This entry records calculated maximum shift of a host atom and outward shift of the neighbours for 8 point defects in crystals that contain oxygen. All values were obtained with PBEsol as implemented in VASP 6.6.1.

```
crystal,crystal structure,defect,max. shift of a host atom (Å),mean outward shift of neighbours (Å)
ZnCdSnO4,Pmma,"Sn vacancy, cell of 27 atoms",0.48,0.370
MgAl2Ga2CdO8,Imm2,"Mg-on-Al antisite, cell of 28 atoms",0.17,0.122
CuPb2H4Cl2O4,P4mm,"Pb vacancy, cell of 25 atoms",0.26,0.111
ZnFe5O8,F-43m,"Zn-on-Fe antisite (4-fold site), cell of 28 atoms",0.10,0.100
HfTiO4,C2/m,"Hf-on-Ti antisite, cell of 36 atoms",0.10,0.078
GeO2,P4_2/mnm,"Ge vacancy, −0.5% biaxial strain in the (001) plane, cell of 23 atoms",0.09,0.071
ZnCdSn2O6,R3,"Sn-on-Zn antisite, cell of 40 atoms",0.17,0.024
La2SeO2,P-3m1,"Se vacancy, cell of 29 atoms",0.02,-0.014
```

Of the crystals in the table, the Sn vacancy in ZnCdSnO4 has the largest outward shift of the neighbours (0.370 Å) and the Se vacancy in La2SeO2 the smallest (-0.014 Å). In most cases, a crystal with a larger maximum shift of a host atom also has a larger outward shift of the neighbours. The Sn-on-Zn antisite in ZnCdSn2O6 and the Zn-on-Fe antisite in ZnFe5O8 run against this tendency. The Sn-on-Zn antisite in ZnCdSn2O6 has the larger maximum shift of a host atom of the two (0.17 Å against 0.10 Å), yet its outward shift of the neighbours is smaller (0.024 Å against 0.100 Å). The 3 crystals that contain cadmium have a mean outward shift of the neighbours of 0.172 Å, the remaining ones a mean of 0.069 Å.